# Results for crystals of space group C2/m that contain tin: density and mean nearest-neighbour distance

Calculated density and mean nearest-neighbour distance (method PBEsol, code VASP 6.6.1) are tabulated for 7 crystals of space group C2/m that contain tin.

| crystal | density (g/cm³) | mean nearest-neighbour distance (Å) |
|---|---|---|
| Al5Sn | 3.87 | 2.8460 |
| Na2CaSnO4 | 4.37 | 2.1978 |
| Sn2OF5 | 5.03 | 2.0179 |
| Sn5Se3S2 | 5.89 | 2.9032 |
| Sn2Sb2Te5 | 6.40 | 2.9985 |
| SnPb4S5 | 7.28 | 2.9133 |
| SnPb5Se6 | 8.04 | 3.0104 |

Crystals with a higher density tend to have a larger mean nearest-neighbour distance as well. Sn2OF5 has a higher density than Al5Sn, 5.03 g/cm³ against 3.87 g/cm³, but a smaller mean nearest-neighbour distance, 2.0179 Å against 2.8460 Å. This runs against the trend. Of all entries, the mean nearest-neighbour distance is largest for SnPb5Se6, at 3.0104 Å, and smallest for Sn2OF5, at 2.0179 Å.